LDA calculations in SIESTA supply the formation energy, mean nearest-neighbour distance and density for the 12 crystals that contain silicon of this table. The mean atomic mass is derived from the formula alone.

```
crystal,structure,formation energy (eV/atom),mean atomic mass (u),mean nearest-neighbour distance (Å),density (g/cm³)
SiC,P6_3mc,-0.28,20,1.88,3.24
Si7GeC6,R3m,-0.10,24,1.92,3.45
SiGe,zinc blende,0.02,50,2.39,3.97
Si2Ge9C5,Pm,0.65,48,1.97,4.89
SiGe2Pb,P3m1,0.25,95,2.49,6.10
Cu2HgSiTe4,Pmn2_1,0.02,108,2.56,6.65
Nb4SiCN2,C2/m,-0.97,55,2.18,7.03
NiPdSi2,P2_1,-0.43,55,2.39,7.42
CoNiSiGe,Pmm2,-0.38,55,2.33,7.85
TaNbW2Si8,P-1,-0.49,72,2.62,8.78
ScAuSi,P-6m2,-0.85,90,2.58,8.83
PdPtSi2,P2_1/m,-0.69,89,2.42,10.19
```

As a rule, the formation energy is lower where the density is higher, with some exceptions. Compared with SiC, SiGe2Pb has the higher density (6.10 g/cm³ against 3.24 g/cm³) and still the higher formation energy (0.25 eV/atom against −0.28 eV/atom). A further exception: TaNbW2Si8 has a higher density than Nb4SiCN2 (8.78 g/cm³ against 7.03 g/cm³), while the formation energy of TaNbW2Si8 (−0.49 eV/atom) is higher than that of Nb4SiCN2 (−0.97 eV/atom). The highest formation energy is found for Si2Ge9C5 and the lowest for Nb4SiCN2, with 0.65 eV/atom and −0.97 eV/atom. A mean formation energy of 0.09 eV/atom holds for the 5 crystals that contain germanium, and one of −0.53 eV/atom for the others.

Volumes from LDA are usually slightly smaller than measured ones, which makes the densities slightly too high. Calculations of this kind do not show whether all of these crystals can be made, and some exist only on paper.